### Calculated effective electron mass, band gap and effective hole mass of crystals that contain selenium

Calculated values of effective electron mass, band gap and effective hole mass for 7 crystals that contain selenium follow. Method: rSCAN. Program: VASP 6.6.1. Before these calculations, each structure was relaxed with r2SCAN+D3(BJ).

| crystal | structure | electron mass (mₑ) | band gap (eV) | hole mass (mₑ) |
|---|---|---|---|---|
| Hf3Se5S | R3 | 0.5 | 0.895 | 0.35 |
| HSe | P4_12_12 | 0.9 | 2.676 | 1.67 |
| Bi6Te7Se2 | C2/m | 0.1 | 0.728 | 0.20 |
| Mo4TeSe3S4 | Pm | 0.6 | 0.645 | 0.93 |
| Sb4Se3S3 | P2_1/m | 0.3 | 0.996 | 0.84 |
| W4TeSe3S4 | Pm | 0.4 | 0.831 | 0.81 |
| Sb6Te7Se2 | C2/m | 0.1 | 0.327 | 0.11 |

- Averaged over the 4 crystals that contain tellurium, the effective electron mass is 0.3 mₑ. Averaged over the others, it is 0.6 mₑ.
- Where the effective electron mass is larger, the effective hole mass is usually larger too.
- Compare Hf3Se5S and Sb4Se3S3: effective electron mass 0.5 mₑ against 0.3 mₑ, effective hole mass 0.35 mₑ against 0.84 mₑ. Despite the larger effective electron mass, Hf3Se5S has the smaller effective hole mass.